# Calculated net spin moment per atom and degree of spin polarisation near the Fermi level for crystals that contain vanadium

PBE calculations in GPAW supply the net spin moment per atom and degree of spin polarisation near the Fermi level for the 6 crystals that contain vanadium of this table. The column of mean atomic mass is taken from the formula of each crystal.

```
crystal  structure  mean atomic mass (u)  net moment per atom (μB)  degree of spin polarisation (%)
VCu2Sn        Ama2                 74.19                     0.171                            19.55
VFe2Sn        Ama2                 70.34                     0.953                            27.66
VWSb2        P-3m1                119.58                     0.216                            33.55
VWS4          Cmmm                 60.50                     0.075                            14.57
VWSe4         Cmmm                 91.78                     0.114                            16.68
VWO4          Cmmm                 49.80                     0.352                            60.54
```

At 0.953 μB, the net spin moment per atom of VFe2Sn is the largest in the table. That of VWS4, at 0.075 μB, is the smallest. The degree of spin polarisation near the Fermi level and the net spin moment per atom mostly rise together across the table. Compared with VFe2Sn, VWSb2 has the higher degree of spin polarisation near the Fermi level (33.55 % against 27.66 %) and still the smaller net spin moment per atom (0.216 μB against 0.953 μB). With one element replaced by the next in its group, the net spin moment per atom goes up at some steps and down at others: VWO4 0.352 μB, VWS4 0.075 μB, VWSe4 0.114 μB.